Here we give the mean nearest-neighbour distances of 14 crystals of space group R3m. The values come from r2SCAN calculations in GPAW 26.7.0. Note one point about the mean atomic mass. It is taken from the formula, not calculated.

```
crystal    mean atomic mass (u)  mean nearest-neighbour distance (Å)
MgFe4NiO8                 31.03                                1.961
GaAlP2                    39.66                                2.371
CsClO3                    43.27                                1.847
Ga2AsP                    61.34                                2.395
CsGeCl3                   62.38                                2.668
TaVSiC                    68.00                                2.222
MgHgS2                    72.25                                2.484
CaZrPI                    72.29                                2.797
SiGe2Sn                   73.01                                2.465
CsGeBr3                   89.05                                2.828
GeSn3Se4                  93.08                                2.729
Cd2TeSe                  107.85                                2.698
CsGeI3                   117.25                                3.052
Ag3Au3Sn2                143.99                                2.879
```

Of all crystals here, CsGeI3 has the largest mean nearest-neighbour distance. Its value is 3.052 Å. The smallest mean nearest-neighbour distance belongs to CsClO3, with 1.847 Å. The table shows a trend. When the mean nearest-neighbour distance is larger, the mean atomic mass is mostly higher too. TaVSiC and Ga2AsP are a counterexample. With 2.395 Å against 2.222 Å, Ga2AsP has the larger mean nearest-neighbour distance. But its mean atomic mass is lower: 61.34 u, against 68.00 u for TaVSiC. CsGeCl3 and Cd2TeSe are close in mean nearest-neighbour distance, with 2.668 Å and 2.698 Å. In mean atomic mass they are far apart, at 62.38 u and 107.85 u.

The calculations say nothing about whether each crystal can be made. Some of them exist only on paper.